Crystals that contain boron, calculated Poisson's ratio, elastic constant C44 and birefringence

This page collects calculated Poisson's ratio, elastic constant C44 and birefringence for 12 crystals that contain boron. The calculations were carried out in Quantum ESPRESSO 7.5 at the PBEsol level.

| crystal | structure | Poisson's ratio | C44 (GPa) | birefringence, extraordinary less ordinary index |
|---|---|---|---|---|
| BAsO4 | I-4 | 0.19 | 49.1 | 0.026 |
| ZrBN2Cl | I-4m2 | 0.39 | 16.0 | 0.029 |
| BN | wurtzite | 0.12 | 332.9 | 0.037 |
| AlB3N4 | P-43m | 0.19 | 295.8 | 0.000 |
| In3BP4 | P-43m | 0.29 | 53.1 | 0.000 |
| BSb | zinc blende | 0.18 | 103.9 | 0.000 |
| BAs | zinc blende | 0.15 | 149.0 | 0.000 |
| AlBN2 | P3m1 | 0.26 | 120.3 | 0.007 |
| BPO4 | I-4 | 0.11 | 62.1 | 0.006 |
| BP | wurtzite | 0.14 | 133.7 | 0.084 |
| LiBO2 | I-42d | 0.22 | 164.3 | 0.021 |
| BP | zinc blende | 0.14 | 187.7 | 0.000 |

Between birefringence and elastic constant C44, no clear connection can be made out for these crystals.